For 15 crystals of space group P2_1, the volume per atom and band gap were calculated at the PBE level using SIESTA. The results are collected in the following table.

| crystal | volume per atom (Å³) | band gap (eV) |
|---|---|---|
| AlGaO3 | 14.1 | 3.16 |
| AlInAsN3 | 13.7 | 1.22 |
| NaCaSiHO4 | 11.9 | 4.59 |
| SiGe4Sn | 25.5 | 0.00 |
| ScAlInN3 | 13.6 | 2.39 |
| YAlInN3 | 14.7 | 1.98 |
| CoPtSi2 | 12.9 | 0.00 |
| NiPtSi2 | 13.9 | 0.00 |
| AlGaInN3 | 12.7 | 1.59 |
| CoRuSi2 | 12.3 | 0.00 |
| NiRuSi2 | 12.4 | 0.00 |
| Cs2GaBSe6 | 33.3 | 1.57 |
| IrRuSi2 | 13.5 | 0.00 |
| YTaO4 | 12.2 | 3.06 |
| AlInBN3 | 10.2 | 2.29 |

No clear trend connects the volume per atom with the band gap for these crystals. For the 3 entries that contain gallium, the volume per atom averages 20.0 Å³. For all other entries it averages 13.9 Å³. As a rule, PBE underestimates band gaps compared with measurement. As a rule, PBE gives slightly larger volumes than measured and hence slightly lower densities. Calculations of this kind do not show whether all of these crystals can be made. Some of them exist only on paper.